Listed below are 11 films that contain palladium together with their density of states near the Fermi level and work function, each obtained from an r2SCAN calculation in VASP. The crystal structures were relaxed beforehand with LDA, a different method from the one used for the values here.

| crystal | crystal structure | film | DOS within 0.2 eV of the Fermi level (states/eV per atom) | work function (eV) |
|---|---|---|---|---|
| InPd3(111) | Cu3Au type | 9.1 Å | 0.709 | 4.743 |
| InPd2As(100) | Pmn2_1 | 5.3 Å | 0.409 | 4.478 |
| MnPdGe(10-10) | P-62m | 16.0 Å | 0.342 | 4.446 |
| PdPt(100) | P4/nmm | 8.2 Å | 1.908 | 5.108 |
| CoPd(10-10) | P-3m1 | 6.8 Å | 0.747 | 4.891 |
| HgPd(110) | – | 11 Å, Hg at the surface | 0.326 | 4.418 |
| Ni2PdPtSi2(11-20) | P3m1 | 7.7 Å | 0.481 | 4.850 |
| PdAs2(001) | Pa-3 | 8.9 Å | 0.380 | 5.000 |
| CoPdO2(11-20) | R-3m | 8.4 Å | 0.326 | 4.588 |
| LaPd2Sb2(100) | P4/nmm | 9.2 Å | 0.466 | 4.173 |
| Pd4S(100) | P-42_1c | 5.1 Å | 0.952 | 5.115 |

The density of states near the Fermi level and the work function broadly rise together: entries whose density of states near the Fermi level is higher mostly have a work function that is larger too. LaPd2Sb2(100) and CoPdO2(11-20) illustrate an exception: the density of states near the Fermi level of LaPd2Sb2(100) (0.466 states/eV per atom) is higher than that of CoPdO2(11-20) (0.326 states/eV per atom), but the work function of LaPd2Sb2(100) (4.173 eV) is smaller than that of CoPdO2(11-20) (4.588 eV).